### Calculated maximum atomic spin moment and gap between filled and empty levels for point defects in crystals that contain sulfur

The maximum atomic spin moment and gap between filled and empty levels shown for the following 18 point defects in crystals that contain sulfur were obtained by calculation, with PBEsol as the method and SIESTA as the code.

\begin{tabular}{lrrrr}
\hline
crystal & crystal structure & defect & max. spin moment of an atom (μB) & gap between filled and empty levels (eV) \\
\hline
Zn6TeSeS4 & P3m1 & Zn vacancy (site 4 of 6), cell of 35 atoms & 0.015 & 0.0 \\
LiGaSeS & Pmn2\_1 & Pb-doped, cell of 32 atoms & 0.339 & 0.0 \\
MgCd2S3 & P3m1 & P-doped, cell of 24 atoms & 0.528 & 0.0 \\
CuInS2 & I-42d & Co-doped, cell of 32 atoms & 1.655 & 0.0 \\
MnBiS2Cl & C2/m & Bi-on-Mn antisite (next to 4 Cl and 2 S), cell of 30 atoms & 4.367 & 0.0 \\
Li2S & Immm & P-doped, +3.6\% biaxial strain in the (110) plane, cell of 24 atoms & 0.568 & 0.0 \\
BaLaAlS4 & P2\_1/m & Sn-doped, cell of 28 atoms & 0.210 & 0.0 \\
Mg3Se2S & Imm2 & Cu-doped, cell of 30 atoms & 0.322 & 0.0 \\
AlInS3 & R3c & Ti-doped, cell of 30 atoms & 0.727 & 0.0 \\
NaGaS2 & I-42d & Mn-doped, cell of 32 atoms & 4.075 & 0.0 \\
La2SO2 & P-3m1 & 25\% As, +3\% biaxial strain in the (0001) plane & 0.651 & 0.0 \\
MoS2 & – & P-doped, sheet, cell of 36 atoms & 0.329 & 0.1 \\
W2MoSe3S3 & – & Br-doped, sheet, cell of 27 atoms & 0.347 & 0.1 \\
Se3S & P3\_121 & I-doped, cell of 36 atoms & 0.440 & 0.1 \\
Sb2S3 & – & Sb-on-S antisite (1-fold site), sheet, cell of 30 atoms & 0.392 & 0.2 \\
CrCuS2 & R3m & Te-doped, cell of 28 atoms & 2.823 & 0.2 \\
CrCuSnS4 & Imma & Hf-doped, cell of 28 atoms & 2.585 & 0.4 \\
CaS & I4/mmm & H interstitial, −1.5\% biaxial strain in the (001) plane, cell of 33 atoms & 0.388 & 0.4 \\
\hline
\end{tabular}

Among these crystals, the Bi-on-Mn antisite in MnBiS2Cl has the largest maximum atomic spin moment (4.367 μB) and the Zn vacancy in Zn6TeSeS4 the smallest (0.015 μB). The maximum atomic spin moment does not follow the gap between filled and empty levels in any clear way across this set.